Listed: 13 crystals of three elements, with their net spin moment per atom, Fermi velocity and mean nearest-neighbour distance from AM05 calculations in SIESTA 5.4.2.

| crystal | structure | net moment per atom (μB) | mean Fermi velocity (×10⁵ m/s) | mean nearest-neighbour distance (Å) |
|---|---|---|---|---|
| MnCo2Si | Heusler | 1.25 | 4.901 | 2.4080 |
| MnInNi2 | Heusler | 1.04 | 4.524 | 2.5891 |
| MnNi2Sn | Heusler | 1.00 | 4.364 | 2.5899 |
| CrMoN2 | P4/mmm | 0.52 | 3.812 | 2.0902 |
| Co2AgRh | P3m1 | 0.95 | 3.659 | 2.4895 |
| FeRu2Sn | Heusler | 1.02 | 3.296 | 2.6679 |
| AlCoRh | P3m1 | 0.33 | 2.900 | 2.5024 |
| Cu2NCl | P3m1 | 0.18 | 2.169 | 1.9923 |
| Ni2AgRh | P3m1 | 0.47 | 2.080 | 2.5019 |
| Ti2CoCu | P4mm | 0.10 | 1.924 | 2.5159 |
| TiFeSb | half-Heusler | 0.31 | 1.809 | 2.5481 |
| Co2NCl | P3m1 | 0.32 | 1.337 | 1.9032 |
| BeNiO2 | P3m1 | 0.50 | 1.142 | 1.7129 |

Of all entries, MnCo2Si has the largest net spin moment per atom and Ti2CoCu the smallest: 1.25 μB and 0.10 μB. Fermi velocity and net spin moment per atom mostly rise together: a higher Fermi velocity usually means a larger net spin moment per atom.

An exception: the Fermi velocity of Cu2NCl is higher than that of BeNiO2 (2.169 ×10⁵ m/s against 1.142 ×10⁵ m/s), but its net spin moment per atom is smaller (0.18 μB against 0.50 μB). For the 3 crystals that contain manganese, the net spin moment per atom averages 1.10 μB. For the remaining crystals it averages 0.47 μB.